**Table of effective hole mass, effective electron mass and band gap for crystals of space group Cm**

Below are 8 crystals of space group Cm with their effective hole mass, effective electron mass and band gap. All values were calculated with LDA using VASP 6.6.1.

```
crystal       hole mass (mₑ)  electron mass (mₑ)  band gap (eV)
In2Cd3GeO8               3.6                0.15           0.31
Al2In3BAs6               0.1                0.05           0.33
Mg3Pb5Te6Se2             0.6                0.25           0.55
GaIn4P5                  0.1                0.06           0.73
Ge3C5                    0.5                0.46           0.95
Al3Ga4As7                0.1                0.07           1.05
ZrTi2Pb3O9               0.5                0.77           1.99
Ti2SnPb3O9               0.6                1.20           2.19
```

Where the band gap is larger, the effective electron mass is mostly larger too. GaIn4P5 and In2Cd3GeO8 do not fit. The band gap is larger for GaIn4P5 (0.73 eV against 0.31 eV), while the effective electron mass of GaIn4P5 is smaller (0.06 mₑ against 0.15 mₑ). Al3Ga4As7 has a larger band gap than Mg3Pb5Te6Se2 (1.05 eV against 0.55 eV), yet a smaller effective electron mass (0.07 mₑ against 0.25 mₑ). This pair is a further exception. Of all entries, Ti2SnPb3O9 has the largest band gap, at 2.19 eV, and In2Cd3GeO8 the smallest, at 0.31 eV.

These results say nothing about whether all the crystals can be made, and some are purely hypothetical.